**Density and mean nearest-neighbour distance for a set of crystals of space group Pnma**

Below are calculated values of the density and mean nearest-neighbour distance for 8 crystals of space group Pnma. The method is vdW-DF-cx, and the program is SIESTA 5.4.2. The mean atomic mass in the table was not calculated. It is taken from the formula.

| crystal | density (g/cm³) | mean nearest-neighbour distance (Å) | mean atomic mass (u) |
|---|---|---|---|
| Se2C | 3.05 | 1.73 | 57 |
| Nb2C | 7.90 | 2.18 | 66 |
| PbZrO3 | 8.13 | 2.20 | 69 |
| TiSi | 4.28 | 2.48 | 38 |
| PtGe | 13.35 | 2.52 | 134 |
| HfPtSi | 13.88 | 2.56 | 134 |
| SnS | 5.15 | 2.67 | 75 |
| SnTe | 6.43 | 2.99 | 123 |

As a tendency, the mean atomic mass is higher in crystals whose density is higher. This does not hold for every pair. Nb2C and SnS go against this tendency. The density of Nb2C is higher, 7.90 g/cm³ against 5.15 g/cm³. Yet its mean atomic mass is lower, 66 u against 75 u. SnS has the heavier atoms, yet it is the less dense of the two. The reason is the volume per atom, 24.320 Å³ for SnS and 13.868 Å³ for Nb2C. The extra room more than makes up for the extra mass. The same holds for PbZrO3 and SnTe. The density of PbZrO3 is 8.13 g/cm³, and that of SnTe is 6.43 g/cm³. So PbZrO3 has the higher density. But the mean atomic mass of PbZrO3 is lower, with 69 u against 123 u. The lower density of SnTe comes from the room its atoms take up. The volume per atom is 31.780 Å³, against 14.158 Å³ for PbZrO3. The heavier atoms of SnTe do not offset this.